The table lists the lattice parameter a and density of states near the Fermi level of 9 crystals with the cubic Laves structure, calculated with LDA in CP2K 2026.2.

| crystal | a (Å) | DOS within 0.2 eV of the Fermi level (states/eV per atom) |
|---|---|---|
| ZrCd2 | 7.85 | 1.33 |
| ZrZn2 | 7.21 | 1.20 |
| ZrCo2 | 6.74 | 1.19 |
| ScCd2 | 7.91 | 1.12 |
| ZrCr2 | 6.97 | 0.67 |
| LaAl2 | 8.01 | 0.64 |
| ScAl2 | 7.42 | 0.60 |
| ZrMo2 | 7.49 | 0.54 |
| CaAl2 | 7.84 | 0.45 |

Sorting the crystals by density of states near the Fermi level leaves the lattice parameter a without any clear order, so the two appear unrelated in this set. No crystal in the table has a lattice parameter a above that of LaAl2, which is 8.01 Å, and none has one below that of ZrCo2, which is 6.74 Å. Among the crystals, 5 contain zirconium. Their mean lattice parameter a is 7.25 Å, while the other crystals have a mean of 7.79 Å.